Elastic constant C12, maximum zone-centre phonon frequency without LO shift and Young's modulus across crystals that contain palladium

Calculated values of the elastic constant C12, maximum zone-centre phonon frequency without LO shift and Young's modulus are reported here for 10 crystals that contain palladium. All calculations used PET-OMat-S as implemented in UPET.

```
crystal	C12 (GPa)	max. phonon at Γ, no LO shift (cm⁻¹)	Young's modulus (GPa)
ZnAl3Pd12 (P4/mmm)	147.3	229.6	103.5
FePd (R-3m)	122.0	237.2	164.6
NiPd (P3m1)	136.2	271.1	176.8
CoNi2Pd2 (R3m)	132.3	272.7	200.5
Co3Pd (P-3m1)	136.3	275.4	202.5
Mg7Pd3 (Im-3m)	45.0	284.3	48.9
PdRuSi4 (P4/mmm)	120.8	340.4	51.2
NiPdRuSi6 (P3m1)	118.1	348.3	68.4
PdS (P4_2/mmc)	45.7	389.2	57.7
YAl3NiPd (P6_3/mmc)	60.0	457.5	159.2
```

The Young's modulus ranges from 48.9 GPa for Mg7Pd3 to 202.5 GPa for Co3Pd. In general, the Young's modulus is higher where the elastic constant C12 is higher, although the trend is not strict. ZnAl3Pd12 and CoNi2Pd2 run against this tendency. The elastic constant C12 of ZnAl3Pd12 is higher (147.3 GPa against 132.3 GPa), yet its Young's modulus is lower (103.5 GPa against 200.5 GPa). A close agreement in elastic constant C12 between FePd (122.0 GPa) and PdRuSi4 (120.8 GPa) is not reflected in their Young's modulus, which is 164.6 GPa for FePd and 51.2 GPa for PdRuSi4.